## Crystals of three elements and their density and volume per atom

In this section we compare 16 crystals of three elements. With PBEsol in the unnamed plane-wave code, we calculate their density and volume per atom, which the table lists. We do not calculate the mean atomic mass. We take it from the formula of each crystal.

```
crystal	structure	density (g/cm³)	volume per atom (Å³)	mean atomic mass (u)
Ta2PtRu	I4/mmm	17.4	15.7	164.51
HfFeGe	P-62m	11.6	14.7	102.32
TaWN2	P-6	14.8	11.0	98.20
In2AsP	R3m	5.2	26.8	83.88
Nb2VNi	Ama2	8.3	14.7	73.86
ScZnPd	Cmcm	7.2	16.7	72.25
NbSb2O3	P4/mmm	7.1	15.1	64.07
Ba6Pd5O15	R32	6.8	14.9	61.39
Ga2AsP	Pm	4.8	21.3	61.34
Si5Ge3Sn2	Imm2	4.2	23.4	59.57
Fe3Co2Ni2	Cm	8.8	10.9	57.54
AlIn3N4	R3m	6.2	14.2	53.43
GaInO3	Cm	6.5	12.0	46.51
Na7Ag2P3	C2/m	1.8	36.2	39.13
Sc3InN4	I4/mmm	5.5	11.5	38.21
Li3PO4	Pmn2_1	2.5	9.6	14.47
```

At 17.4 g/cm³, the density of Ta2PtRu is the highest density in the table. The lowest density belongs to Na7Ag2P3, with 1.8 g/cm³. Crystals with a higher density tend to have a higher mean atomic mass as well. Compared with In2AsP, Fe3Co2Ni2 goes against the trend. It has a higher density, 8.8 g/cm³ instead of 5.2 g/cm³, and still its mean atomic mass of 57.54 u is lower than the 83.88 u of In2AsP. The atoms of In2AsP are heavier, yet In2AsP is less dense than Fe3Co2Ni2. The reason is that they take up more room, 26.8 Å³ per atom against 10.9 Å³. Since density is the mean atomic mass divided by the volume per atom, the extra volume outweighs the extra mass. GaInO3 and Ga2AsP also break the trend. The density of GaInO3 is higher (6.5 g/cm³ versus 4.8 g/cm³), yet GaInO3 has a lower mean atomic mass, 46.51 u against 61.34 u. The volume per atom explains the result. It is 21.3 Å³ for Ga2AsP and 12.0 Å³ for GaInO3. Density is mean atomic mass divided by this volume, so the roomier structure of Ga2AsP makes it the less dense crystal despite its heavier atoms. Averaged over the 4 crystals that contain phosphorus, the density is 3.6 g/cm³. For the remaining crystals, the mean is 8.7 g/cm³.